## Single layers: calculated energy above the bulk and electron affinity

The following table reports calculated values of the energy above the bulk and electron affinity for 17 single layers, obtained at the r2SCAN+D3(BJ) level in GPAW.

```
crystal       energy above the bulk (J/m²)  electron affinity (eV)
MgCdH4O4                              0.60                   1.191
Sb2S3                                 0.46                   4.053
WMoSe4                                0.44                   3.850
WMoTe4                                0.42                   3.783
PtSeS                                 0.41                   4.475
ZrHf2TiSe8                            0.35                   5.250
MoTe4Br                               0.33                   4.053
CrGeTe3                               0.33                   4.409
Bi2Sb4Te3Se6                          0.31                   4.617
BiSbTe2Se                             0.31                   4.337
Sn3Se4S2                              0.28                   5.183
GeSnS4                                0.28                   4.323
Sn3Se2S4                              0.28                   5.145
BiIO                                  0.27                   4.644
AuBr                                  0.27                   3.342
Al2GaTe3                              0.23                   3.166
ZnCdBr2Cl2                            0.19                   3.346
```

No consistent connection between the energy above the bulk and the electron affinity emerges from these data. The highest energy above the bulk in the set belongs to MgCdH4O4 (0.60 J/m²), and the lowest to ZnCdBr2Cl2 (0.19 J/m²).